## Mean nearest-neighbour distance and density for a set of crystals of space group P3m1

For 8 crystals of space group P3m1, the mean nearest-neighbour distance and density were calculated with PET-OMat-S, using UPET 0.3.1, and the results are collected in the following table. The mean atomic mass is not a result of the calculations but follows directly from the chemical formula.

```
crystal	mean atomic mass (u)	mean nearest-neighbour distance (Å)	density (g/cm³)
SiGe6Sn5	88.1	2.5914	5.099
MnNiPt	102.9	2.5391	12.543
NaCuCl2	39.4	2.4246	2.717
HfTaNb2N4	75.2	2.2219	11.307
ScTiN2	30.2	2.1710	4.798
Sc2InN3	41.1	2.1225	4.517
HfCr2WN4	65.3	2.1010	11.195
Si4Sn3C9	36.0	1.8594	4.984
```

The density and the mean atomic mass are seen to rise together in most cases, so that crystals with a higher density tend to show a higher mean atomic mass. The trend does not hold for ScTiN2 and NaCuCl2: although ScTiN2 has the higher density of the two (4.798 g/cm³ against 2.717 g/cm³), its mean atomic mass of 30.2 u is lower than the 39.4 u of NaCuCl2. The lower density of NaCuCl2 compared with ScTiN2 is accounted for entirely by the room its atoms take up, with a volume per atom of 24.052 Å³ against 10.454 Å³. The heavier atoms of NaCuCl2 are outweighed by this difference in volume.